**Calculated minimum direct gaps of crystals that contain oxygen**

Calculations with SIESTA at the vdW-DF level have now been completed for 12 crystals that contain oxygen, and the table gives their minimum direct gaps. All structures come from an earlier relaxation with PBEsol. The mean atomic mass is not a calculated result but follows from the formula.

| crystal | structure | minimum direct gap (eV) | mean atomic mass (u) |
|---|---|---|---|
| Ba3ZrHf2O9 | P4/mmm | 3.61 | 66.95 |
| KLaZr2O6 | P4/mmm | 3.31 | 45.64 |
| MgHfTiO5 | Amm2 | 3.23 | 41.33 |
| HfTiPb2O6 | Fm-3m | 2.69 | 73.68 |
| LuVO4 | I4_1/a | 2.56 | 48.32 |
| Sr3HfTi2O9 | P4/mmm | 2.17 | 45.41 |
| ZrHf2Ge2O10 | R3m | 2.16 | 50.23 |
| ZrHf2Ti2O10 | R3m | 1.88 | 46.93 |
| Ba2ZrPbO6 | P4/mmm | 1.75 | 66.91 |
| MgZnCd2O4 | Pm | 0.79 | 47.31 |
| LiBiO3 | P2_1/c | 0.59 | 52.78 |
| MgZnSn2O6 | Pm | 0.58 | 42.31 |

At 3.61 eV, the minimum direct gap of Ba3ZrHf2O9 is the largest in the set, while MgZnSn2O6 comes lowest with 0.58 eV. Across these crystals, mean atomic mass does not follow minimum direct gap in any obvious way. Taking the 6 crystals that contain hafnium separately, their mean minimum direct gap is 2.62 eV, and that of the others 1.60 eV.